Here we collect band gap, electron affinity and ionisation energy of 8 films that contain indium, each value calculated with TPSS using VASP. The structures come from an earlier relaxation with r2SCAN, a different method from the one used here.

| crystal | crystal structure | film | band gap (eV) | electron affinity (eV) | ionisation energy (eV) |
|---|---|---|---|---|---|
| In2O3(0001) | R-3c | 7.3 Å | 1.699 | 4.74 | 6.4 |
| InN(110) | zinc blende | 12.5 Å | 0.342 | 4.71 | 5.1 |
| InSb(110) | zinc blende | 7.0 Å | 0.271 | 4.32 | 4.6 |
| In2AsP(001) | P2_13 | 11.1 Å | 0.621 | 4.29 | 4.9 |
| Al2InSb3(010) | Imm2 | 13.3 Å | 0.658 | 4.08 | 4.7 |
| In3SbAsP(010) | Imm2 | 8.9 Å | 0.723 | 3.96 | 4.7 |
| LiInO2(110) | I4_1/amd | 6.1 Å | 1.841 | 3.60 | 5.4 |
| Sc5InN6(100) | C2/m | 14.3 Å | 0.277 | 3.05 | 3.3 |

The ionisation energy is highest for In2O3(0001) (6.4 eV) and lowest for Sc5InN6(100) (3.3 eV). We see a general tendency for a larger band gap to go with a higher ionisation energy. Not every pair follows the pattern. For In3SbAsP(010) and InN(110), the band gaps are 0.723 eV and 0.342 eV, so In3SbAsP(010) has the larger band gap, yet the ionisation energies are 4.7 eV and 5.1 eV, and the ionisation energy of In3SbAsP(010) is the lower one.